The entries of the following table give the density, mean nearest-neighbour distance, density of states near the Fermi level and formation energy of 7 crystals of three elements, as computed with LDA in SIESTA 5.4.2.

```
crystal   structure  density (g/cm³)  mean nearest-neighbour distance (Å)  DOS within 0.2 eV of the Fermi level (states/eV per atom)  formation energy (eV/atom)
ZrRu3N4        C2/m              9.5                               2.0952                                                        0.6                      −0.531
SrNi2Ge2     I4/mmm              7.0                               2.5023                                                        0.6                      −0.548
Sc2Ni2Sn     P4/mbm              6.8                               2.5700                                                        0.6                      −0.663
Ga2TeSe2        R3m              6.3                               2.6195                                                        0.3                      −0.370
V6PN2          P312              5.9                               2.0034                                                        0.7                      −0.968
As3Se2S       P-3m1              5.6                               2.7188                                                        0.6                       0.030
B4PN3          P3m1              3.4                               1.6004                                                        0.1                      −1.080
```

At 0.030 eV/atom, the formation energy of As3Se2S is highest among these crystals, and at −1.080 eV/atom, that of B4PN3 is lowest. The formation energy and the mean nearest-neighbour distance broadly rise together. Where the formation energy is higher, the mean nearest-neighbour distance is usually larger too.

A counterexample is provided by ZrRu3N4, whose formation energy of −0.531 eV/atom is higher than the −0.663 eV/atom of Sc2Ni2Sn, while its mean nearest-neighbour distance of 2.0952 Å is smaller than that of Sc2Ni2Sn, which is 2.5700 Å. The 3 crystals that contain nitrogen have a mean formation energy of −0.860 eV/atom, while the mean for the remaining crystals is −0.388 eV/atom.